## The gap between filled and empty levels and substitution energy of point defects in crystals that contain zirconium

The table below holds 10 point defects in crystals that contain zirconium. Its columns give the gap between filled and empty levels and substitution energy. The values come from calculations with PBEsol in Quantum ESPRESSO 7.5.

```
crystal	crystal structure	defect	gap between filled and empty levels (eV)	substitution energy (eV)
ZrSiC2	P6_3mc	Ta-doped, cell of 32 atoms	0.00	0.5
Li2ZrWO6	R3	V-doped, cell of 40 atoms	0.00	2.3
Zr3HfO8	Amm2	Nb-doped, cell of 24 atoms	0.00	3.3
Zr2SN2	P6_3/mmc	As-doped, cell of 30 atoms	0.00	2.8
ZrTiO4	I-4m2	Sc-doped, −1% biaxial strain in the (001) plane, cell of 30 atoms	0.04	1.4
ZrVF6	Fm-3m	Ta-doped, cell of 32 atoms	0.11	4.1
ZrSi2Ge3N8	R-3m	C-doped, cell of 28 atoms	0.21	3.4
ZrHfGe2O8	P422	Nb-doped, cell of 48 atoms	0.83	3.2
ZrO2	rutile	Ge-doped, cell of 24 atoms	2.76	5.9
La2Zr2O7	Fd-3m	Hf-doped, cell of 44 atoms	3.92	-0.4
```

The substitution energy does not follow the gap between filled and empty levels in any clear way. Neither rises nor falls with the other.